## Table of change in volume per atom, distance to the site's neighbours and density of states near the Fermi level for point defects in crystals that contain cobalt

Using VASP 6.6.1 with AM05, the change in volume per atom, distance to the site's neighbours and density of states near the Fermi level were calculated for 6 point defects in crystals that contain cobalt. The table shows the results.

| crystal | crystal structure | defect | change in volume (%) | mean distance to neighbours (Å) | DOS within 0.4 eV of the Fermi level (states/eV per atom) |
|---|---|---|---|---|---|
| CoSi2 | fluorite | Cu-doped, cell of 24 atoms | 1.11 | 2.3742 | 0.270 |
| CoRu2Mo | P4/mmm | 25% Ti | −0.15 | 2.6405 | 0.939 |
| CoNiSi4 | R-3m | 6.25% Ge | 0.98 | 2.3436 | 0.200 |
| FeCo2Ni | P4/mmm | 25% Zn | 0.76 | 2.4850 | 1.105 |
| Ga4FeCo3 | P4/mmm | 25% Al | −0.22 | 2.4643 | 0.673 |
| Al2CoCu | P4/mmm | 25% Mn | −0.50 | 2.6589 | 0.481 |

In most cases, a crystal with a larger distance to the site's neighbours has a smaller change in volume per atom. Cu-doped CoSi2 goes against this tendency. Its distance to the site's neighbours is larger than that of CoNiSi4 with 6.25% Ge (2.3742 Å against 2.3436 Å), yet its change in volume per atom, 1.11 %, is larger than the 0.98 % of CoNiSi4 with 6.25% Ge. Looking at the distance to the site's neighbours column, the largest value belongs to Al2CoCu with 25% Mn (2.6589 Å) and the smallest to CoNiSi4 with 6.25% Ge (2.3436 Å).